**Table of shear modulus and formation energy for crystals of space group Cmc2_1**

The shear modulus and formation energy of 10 crystals of space group Cmc2_1 were calculated with PBEsol in VASP and are tabulated below. The mean atomic mass follows directly from the composition and is not a result of the calculations.

```
crystal    shear modulus (GPa)  mean atomic mass (u)  formation energy (eV/atom)
B3AsP2                   150.9                  28.2                       -0.28
SiSn2C3                  114.0                  50.3                        0.43
Ga3As2N                   55.0                  62.2                       -0.30
Al3SbAs2                  34.1                  58.8                       -0.31
Mg2CdSeS2                 16.4                  50.7                       -1.11
CsKS3                      8.9                  53.6                       -0.85
Cs2Te3                     8.8                 129.7                       -0.75
CsRbS3                     8.0                  62.9                       -0.86
Cs2Se3                     7.2                 100.5                       -0.84
Cs2S3                      6.5                  72.4                       -0.88
```

The highest shear modulus, 150.9 GPa, belongs to B3AsP2, the lowest, 6.5 GPa, to Cs2S3. A higher mean atomic mass tends to go with a lower shear modulus. Although the mean atomic mass of Ga3As2N is higher than that of Mg2CdSeS2 (62.2 u against 50.7 u), its shear modulus is higher (55.0 GPa against 16.4 GPa). The shear modulus increases steadily down the group: Cs2S3 6.5 GPa, Cs2Se3 7.2 GPa, Cs2Te3 8.8 GPa. The mean atomic mass of SiSn2C3 (50.3 u) is close to that of Mg2CdSeS2 (50.7 u), while the shear modulus is 114.0 GPa and 16.4 GPa respectively. The mean shear modulus is 7.9 GPa for the 5 crystals that contain caesium and 74.1 GPa for the remainder.